**Minimum optical phonon frequency and mean nearest-neighbour distance of crystals of space group Cmmm**

The minimum optical phonon frequency and mean nearest-neighbour distance shown for the following 16 crystals of space group Cmmm were obtained by calculation, with HSE06 as the method and the unnamed code as the code.

| crystal | min. optical phonon at Γ (cm⁻¹) | mean nearest-neighbour distance (Å) |
|---|---|---|
| AlWO4 | 168.12 | 1.895 |
| HfTi2N | 147.76 | 2.102 |
| Nb2CuRu | 122.46 | 2.742 |
| Al7Ru | 119.75 | 2.723 |
| Hf2NbN | 116.54 | 2.193 |
| ZrHf2N | 114.63 | 2.231 |
| Hf2TaN | 113.35 | 2.193 |
| Al4Ni3Ag | 102.98 | 2.525 |
| Ta2CuRu | 101.21 | 2.742 |
| Al7Ag | 77.49 | 2.823 |
| IrWO4 | 74.33 | 1.957 |
| LuWO4 | 51.78 | 1.985 |
| Al3Pt5 | 44.74 | 2.593 |
| Al3Au5 | -38.19 | 2.718 |
| LaWO4 | -83.13 | 2.018 |
| Ta2S5 | -206.53 | 2.375 |

Across these entries, the mean nearest-neighbour distance and the minimum optical phonon frequency vary without an evident pattern between them. The highest minimum optical phonon frequency in the table belongs to AlWO4, at 168.12 cm⁻¹, and the lowest to Ta2S5, at -206.53 cm⁻¹. The phonon frequencies below follow the usual convention, in which an imaginary frequency is written as a negative number. Any such value means the structure is not stable in this form.